## Computed work function, density of states near the Fermi level and surface energy for a set of films that contain scandium

The following table gathers calculated values of the work function, density of states near the Fermi level and surface energy for 13 films that contain scandium. All of them come from PBE calculations carried out in VASP.

| crystal | crystal structure | film | work function (eV) | DOS within 0.2 eV of the Fermi level (states/eV per atom) | surface energy (J/m²) |
|---|---|---|---|---|---|
| ScPt3(111) | Cu3Au type | 6.9 Å | 4.9 | 0.981 | 1.75 |
| ScHfRu2(110) | P4/mmm | 6.8 Å | 4.4 | 1.034 | 2.23 |
| ScInCu2(110) | Heusler | 6.8 Å | 4.1 | 0.679 | 1.25 |
| Sc2CN(110) | P4/mmm | 9.2 Å | 4.1 | 0.507 | 1.21 |
| LuScBiSb(11-20) | R3m | 8.6 Å | 4.0 | 0.297 | 0.93 |
| ScRu(110) | CsCl type | 9.1 Å | 4.0 | 1.004 | 1.86 |
| Sc2Nb2AgAu(010) | Cm | 7.6 Å | 3.6 | 0.944 | 1.46 |
| ScV2BrN2(11-20) | P-6m2 | 9.4 Å | 3.6 | 0.684 | 0.48 |
| ScVC2(10-10) | R-3m | 5.3 Å | 3.6 | 0.633 | 2.83 |
| La3ScIn2(10-10) | P-3m1 | 19.2 Å | 3.2 | 1.221 | 0.84 |
| ScNb(11-20) | WC type | 9.2 Å | 3.1 | 1.350 | 1.27 |
| ScGe(010) | Cmcm | 5.1 Å | 3.0 | 0.808 | 1.02 |
| ScHf4N5(001) | I4/m | 9.0 Å | 2.1 | 0.301 | 1.48 |

The density of states near the Fermi level spans a range from 0.297 states/eV per atom for LuScBiSb(11-20) to 1.350 states/eV per atom for ScNb(11-20). No clear connection between the density of states near the Fermi level and the surface energy emerges from these data. If we separate out the 3 crystals that contain nitrogen, their mean density of states near the Fermi level comes to 0.497 states/eV per atom, while the rest average 0.895 states/eV per atom.